### Results for crystals of space group Pm: densities of states near the Fermi level

The following table presents the densities of states near the Fermi level of 12 crystals of space group Pm, as calculated with PBE using ABINIT 10.8.3. The mean atomic mass requires no calculation of the crystal, since it is fixed by the chemical formula.

| crystal | mean atomic mass (u) | DOS within 0.2 eV of the Fermi level (states/eV per atom) |
|---|---|---|
| Ti2Mo2CN | 52.28 | 0.585 |
| Ti2V2CN | 37.27 | 0.587 |
| HfSiGe2 | 87.96 | 0.587 |
| ZrHfTi2Si4 | 59.72 | 0.299 |
| HfTiCo3Si3Ge | 62.23 | 0.692 |
| Si6GeC | 31.64 | 0.082 |
| Ti2Nb2CN | 51.26 | 0.484 |
| Pt3IrSi4 | 111.22 | 0.246 |
| Ti2Ta2CN | 80.61 | 0.502 |
| Nb2Mo2Se5S | 80.46 | 0.428 |
| Hf2Ti2Si3Ge | 76.20 | 0.282 |
| NbWMo2 | 117.16 | 0.442 |

The values of the density of states near the Fermi level span the interval between 0.082 states/eV per atom, found for Si6GeC, and 0.692 states/eV per atom, found for HfTiCo3Si3Ge. The density of states near the Fermi level does not follow the mean atomic mass in any recognizable way across the crystals listed. In the series Ti2V2CN 0.587 states/eV per atom, Ti2Nb2CN 0.484 states/eV per atom, Ti2Ta2CN 0.502 states/eV per atom, a single element is replaced by the next one down its group of the periodic table, but the density of states near the Fermi level neither rises nor falls consistently. The 4 crystals that contain nitrogen have a mean density of states near the Fermi level of 0.539 states/eV per atom, while the remaining crystals have a mean of 0.382 states/eV per atom.